### Computed electron affinity, minimum direct gap and ionisation energy of sheets that contain sulfur

The table lists electron affinity, minimum direct gap and ionisation energy for 9 sheets that contain sulfur, calculated at the r2SCAN+D3(BJ) level with GPAW. Before these calculations, each structure was relaxed with PBE+D3(BJ).

| crystal | form | electron affinity (eV) | minimum direct gap (eV) | ionisation energy (eV) |
|---|---|---|---|---|
| In2S3 | single layer | 5.83 | 1.6 | 7.23 |
| As2S3 | 2 layers | 3.57 | 2.3 | 5.77 |
| Al2SeS | 3 layers | 4.09 | 2.8 | 5.94 |
| GeSnS4 | 2 layers | 5.65 | 1.4 | 6.76 |
| InS | turned 180°, S over a hollow | 4.61 | 1.8 | 6.34 |
| GaS | parallel, S over S | 3.82 | 2.8 | 6.37 |
| SnS2 | single layer | 5.18 | 2.2 | 7.08 |
| Sb2S3 | single layer | 4.98 | 1.1 | 5.95 |
| GeSnSe2S2 | 3 layers | 5.60 | 0.6 | 6.01 |

The mean minimum direct gap is 1.4 eV for the 3 crystals that contain tin and 2.1 eV for all others. Crystals with a larger electron affinity mostly have a smaller minimum direct gap. One departure: In2S3 exceeds Sb2S3 in electron affinity (5.83 eV against 4.98 eV), while its minimum direct gap of 1.6 eV is larger than the 1.1 eV of Sb2S3.